For 12 crystals with the zinc-blende structure, the density and volume per atom given below were calculated with BLYP+D4 using VASP. The mean atomic mass is not a calculated result but follows directly from the chemical formula.

| crystal | mean atomic mass (u) | density (g/cm³) | volume per atom (Å³) |
|---|---|---|---|
| HgTe | 164.1 | 7.5 | 36.2 |
| HgSe | 139.8 | 7.6 | 30.5 |
| NdTe | 135.9 | 4.7 | 47.8 |
| AlHg | 113.8 | 6.7 | 28.4 |
| CuI | 95.2 | 5.8 | 27.3 |
| ZnSe | 72.2 | 5.2 | 23.1 |
| BeTe | 68.3 | 5.1 | 22.1 |
| CaSe | 59.5 | 2.9 | 34.7 |
| GaP | 50.3 | 4.1 | 20.2 |
| BAs | 42.9 | 5.2 | 13.6 |
| GaN | 41.9 | 6.1 | 11.5 |
| BP | 20.9 | 3.0 | 11.4 |

Where the volume per atom is larger, the mean atomic mass is usually higher too. CaSe has a larger volume per atom than CuI (34.7 Å³ against 27.3 Å³), yet its mean atomic mass is lower, at 59.5 u against 95.2 u.